Gap between filled and empty levels and maximum atomic spin moment in point defects in crystals that contain caesium from calculations

I calculated the gap between filled and empty levels and maximum atomic spin moment of 9 point defects in crystals that contain caesium with r2SCAN. The program used was VASP 6.6.1. The results are collected in the table. Before these calculations, all structures were relaxed with PBEsol.

| crystal | crystal structure | defect | gap between filled and empty levels (eV) | max. spin moment of an atom (μB) |
|---|---|---|---|---|
| CsI | rock salt | Cs vacancy, cell of 31 atoms | 0.00 | 0.082 |
| Cs2SiAs2 | Ibam | As-on-Si antisite, cell of 30 atoms | 0.30 | 0.090 |
| Cs2PtH6 | Fm-3m | Sb-doped, cell of 36 atoms | 0.02 | 0.173 |
| Cs2LiIrC6N6 | Fm-3m | Cs vacancy, cell of 31 atoms | 0.00 | 0.254 |
| Cs3AlO3 | P2_1/c | P-doped, cell of 28 atoms | 1.00 | 0.336 |
| CsBr | CsCl type | Te-doped, cell of 32 atoms | 0.00 | 0.439 |
| CsHF2 | I4/mcm | Cu interstitial, cell of 33 atoms | 1.67 | 0.552 |
| CsMnSb | P4/nmm | Bi-doped, cell of 24 atoms | 0.95 | 4.128 |
| Cs2MnCl4 | I4/mmm | O interstitial, cell of 29 atoms | 2.42 | 4.467 |

The gap between filled and empty levels and the maximum atomic spin moment seem to rise together. There may be exceptions to this. One exception can be seen when the As-on-Si antisite in Cs2SiAs2 is compared with Te-doped CsBr. The As-on-Si antisite in Cs2SiAs2 has the larger gap between filled and empty levels, 0.30 eV against 0.00 eV. But its maximum atomic spin moment is smaller, 0.090 μB against 0.439 μB.